## Worked example: Fermi velocity, volume per atom and formation energy of crystals that contain silicon

The Fermi velocity, volume per atom and formation energy of 7 crystals that contain silicon were calculated with r2SCAN. The program was the unnamed code. The results are in the table. Unlike the other values, the mean atomic mass follows directly from the formula.

```
crystal     structure  mean Fermi velocity (×10⁵ m/s)  volume per atom (Å³)  mean atomic mass (u)  formation energy (eV/atom)
ZrRuSi   half-Heusler                           2.960                18.342                    73                      -0.448
VSiC2           P-4m2                           3.165                11.108                    26                       0.037
TiWSi2          P-6m2                           4.639                14.803                    72                      -0.239
NbVSi2           Pmmm                           5.240                14.271                    50                      -0.291
W2SiGe           Cmmm                           6.927                14.909                   117                       0.412
HfSi2          P6/mmm                           7.849                16.163                    78                      -0.128
Pt2Si          I4/mmm                          11.172                15.448                   139                      -0.769
```

Pt2Si has the highest Fermi velocity in the table, 11.172 ×10⁵ m/s. The lowest Fermi velocity belongs to ZrRuSi, with 2.960 ×10⁵ m/s. The mean atomic mass and the Fermi velocity mostly rise together. A crystal with a higher mean atomic mass usually has a higher Fermi velocity. The trend has exceptions. One is ZrRuSi. Its mean atomic mass is 73 u, above the 50 u of NbVSi2. But its Fermi velocity, 2.960 ×10⁵ m/s, is lower than the 5.240 ×10⁵ m/s of NbVSi2.